Data set of crystals of two elements with mean nearest-neighbour distance, elastic constant C44 and elastic constant C11

This table lists 13 crystals of two elements with their mean nearest-neighbour distance, elastic constant C44 and elastic constant C11. All values were calculated with PET-OMAD-S in UPET.

```
crystal             mean nearest-neighbour distance (Å)  C44 (GPa)  C11 (GPa)
CsN3 (P4/mmm)                                      1.69       0.16       25.8
BeSe (zinc blende)                                 2.22      64.61      124.1
GaNi (CsCl type)                                   2.49      83.48      155.9
Ge7Sn3 (R3m)                                       2.53      24.74       93.1
ZnRh (CsCl type)                                   2.57     115.08      254.3
YZn5 (P6/mmm)                                      2.63      58.32      142.2
VZn3 (Cu3Au type)                                  2.66      86.62      196.4
BaF2 (fluorite)                                    2.67      22.90       91.6
Ta3Pt4 (I4/mmm)                                    2.71     120.18      298.8
SiSn (rock salt)                                   2.79      13.35      170.5
LuPd3 (Cu3Au type)                                 2.84     103.44      209.9
Pd3Pb (Cu3Au type)                                 2.86      59.22      196.6
BaZn (R-3m)                                        3.46      14.20       45.4
```

Crystals with a higher elastic constant C44 mostly have a higher elastic constant C11 as well, though the rule does not hold for every pair. Not every pair follows this. BeSe has a higher elastic constant C44 than SiSn, 64.61 GPa against 13.35 GPa, yet its elastic constant C11 is lower: 124.1 GPa against 170.5 GPa. At the top end of the elastic constant C44 range stands Ta3Pt4 with 120.18 GPa. The bottom end is CsN3 with 0.16 GPa.